Calculated minimum optical phonon frequency, volume per atom and formation energy of crystals that contain indium

Below are minimum optical phonon frequency, volume per atom and formation energy of 13 crystals that contain indium, calculated with PBEsol using the unnamed plane-wave code.

| crystal | structure | min. optical phonon at Γ (cm⁻¹) | volume per atom (Å³) | formation energy (eV/atom) |
|---|---|---|---|---|
| In2Pb3O6 | I4/mmm | -143.9 | 15.86 | -1.1458 |
| AlInGe | P6_3/mmc | -97.6 | 22.05 | 0.1649 |
| Sr3TaIn3Si2O14 | P321 | -88.7 | 14.32 | -2.5777 |
| La2ScInO6 | R-3 | -75.7 | 13.47 | -3.0566 |
| Al2Ga2InSb5 | R3m | 27.2 | 29.98 | -0.0947 |
| Al2GaInSb4 | R3m | 30.6 | 30.32 | -0.0947 |
| GaIn3 | Cmmm | 31.9 | 23.67 | 0.0181 |
| In3As2P | Pmm2 | 40.1 | 27.24 | -0.1936 |
| In3Pd | Immm | 48.3 | 22.20 | -0.2414 |
| Al3Ga2InN6 | P3m1 | 67.5 | 11.56 | -0.8711 |
| InAs | NiAs type | 75.1 | 22.89 | -0.0159 |
| LiIn2Sn | Heusler | 77.1 | 24.14 | -0.0925 |
| InNi2BiO6 | R3 | 113.7 | 10.73 | -1.0714 |

The minimum optical phonon frequency is highest for InNi2BiO6 and lowest for In2Pb3O6, at 113.7 cm⁻¹ and -143.9 cm⁻¹ respectively. In this table, minimum optical phonon frequency and formation energy show no clear relation. Averaged over the 4 crystals that contain oxygen, the minimum optical phonon frequency is -48.7 cm⁻¹. The remaining crystals average 33.4 cm⁻¹. Phonon frequencies are listed below, with imaginary frequencies shown as negative values. A structure with any of these is not stable in the form given.